**Band gaps of crystals of space group P31m that contain nitrogen**

Calculated band gaps for 6 crystals of space group P31m that contain nitrogen. Method: WC. Code: SIESTA. Note on geometry. Relaxed earlier with PBE, a different method. Mean atomic mass here is a formula value, not an output of the runs.

| crystal | mean atomic mass (u) | band gap (eV) |
|---|---|---|
| Ga6PN5 | 43.28 | 1.1 |
| AlB5N6 | 13.76 | 5.1 |
| AlGa5N6 | 38.30 | 2.1 |
| Ga6P5N | 48.93 | 0.5 |
| Sc5AlN6 | 27.98 | 0.7 |
| AlIn5N6 | 57.09 | 0.2 |

Largest value of band gap is for AlB5N6 (5.1 eV). Smallest is for AlIn5N6 (0.2 eV). Crystals with a larger band gap mostly have a lower mean atomic mass. Not without exceptions. Not all pairs follow. For Ga6PN5, band gap is 1.1 eV and mean atomic mass is 43.28 u. For Sc5AlN6, band gap is 0.7 eV and mean atomic mass is 27.98 u. So the larger band gap comes with the higher mean atomic mass here.